**Crystals that contain aluminium: band gap, effective hole mass and effective electron mass**

The table lists the band gap, effective hole mass and effective electron mass of 7 crystals that contain aluminium, calculated with r2SCAN in VASP 6.6.1. Structures had been relaxed with PBEsol before these calculations.

| crystal | structure | band gap (eV) | hole mass (mₑ) | electron mass (mₑ) |
|---|---|---|---|---|
| YAl4N5 | R-3m | 0.743 | 0.48 | 0.52 |
| AlInSbP | P-4m2 | 0.550 | 0.17 | 0.11 |
| AlCuW2O8 | C2/c | 0.897 | 2.70 | 1.57 |
| Al3P2N | P3m1 | 0.501 | 0.39 | 0.21 |
| Al2GaPN2 | Cm | 0.388 | 0.38 | 0.31 |
| AlBiO3 | R-3c | 2.959 | 1.04 | 0.44 |
| LaScAl2O6 | I-42m | 3.529 | 1.06 | 1.29 |

The largest band gap in the table belongs to LaScAl2O6 (3.529 eV), the smallest to Al2GaPN2 (0.388 eV). Where the band gap is larger, the effective hole mass is mostly larger too.

AlInSbP and Al3P2N do not fit. The band gap is larger for AlInSbP (0.550 eV against 0.501 eV), while the effective hole mass of AlInSbP is smaller (0.17 mₑ against 0.39 mₑ). For the 3 crystals that contain oxygen, the mean band gap is 2.462 eV, against 0.545 eV for the others.

These results say nothing about whether all the crystals can be made, and some are purely hypothetical.